Calculated volume per atom, band gap and density across crystals that contain lithium

Calculations with BLYP in SIESTA 5.4.2 supply the volume per atom, band gap and density of 16 crystals that contain lithium, which the following table sets side by side. We take the mean atomic mass straight from each formula rather than from the calculations. BLYP tends to give band gaps that are smaller than the measured values.

```
crystal,structure,mean atomic mass (u),volume per atom (Å³),band gap (eV),density (g/cm³)
BaLi,CsCl type,72.1,42.1,0.000,2.846
Li2AgBr3,C2/m,60.2,23.9,2.642,4.179
Li2Mg,Cmcm,12.7,20.7,0.000,1.022
Li2AgCl3,C2/m,38.0,20.1,3.081,3.142
LiFeP,P4/nmm,31.3,14.0,0.000,3.711
NaLiTaNbO6,C2,40.0,13.8,3.653,4.804
Li2TaNbO6,C2,38.4,13.1,3.635,4.856
LiNbO3,cubic perovskite,29.6,12.7,1.521,3.861
LiNb2AgO6,R3,39.7,12.5,2.224,5.269
Li3TaO4,Pmn2_1,33.2,12.2,5.214,4.534
NaLiTa2O6,R32,48.8,11.9,2.775,6.817
Li3AsO4,Pmn2_1,20.0,11.4,3.761,2.912
Li3VO4,Pmn2_1,17.0,11.4,3.837,2.483
LiNbO3,R3c,29.6,11.3,3.270,4.333
LiScO2,I4_1/amd,21.0,10.8,3.919,3.232
Li3PO4,Pmn2_1,14.5,10.3,5.735,2.336
```

No crystal here has a volume per atom above that of BaLi, 42.1 Å³, and none falls below that of Li3PO4, 10.3 Å³. Sort the crystals by volume per atom, and their band gaps mostly run the other way. The trend does not hold for Li2AgCl3 and LiNbO3 (cubic perovskite). The volume per atom of Li2AgCl3 (20.1 Å³) exceeds that of LiNbO3 (cubic perovskite) (12.7 Å³), while the band gap of Li2AgCl3 (3.081 eV) is larger than the 1.521 eV of LiNbO3 (cubic perovskite). On average, the volume per atom comes to 11.9 Å³ for the 11 crystals that contain oxygen and to 24.2 Å³ for the rest. With a volume per atom of 14.0 Å³ against 13.8 Å³, LiFeP and NaLiTaNbO6 look alike, yet their band gaps differ clearly: 0.000 eV for LiFeP, 3.653 eV for NaLiTaNbO6.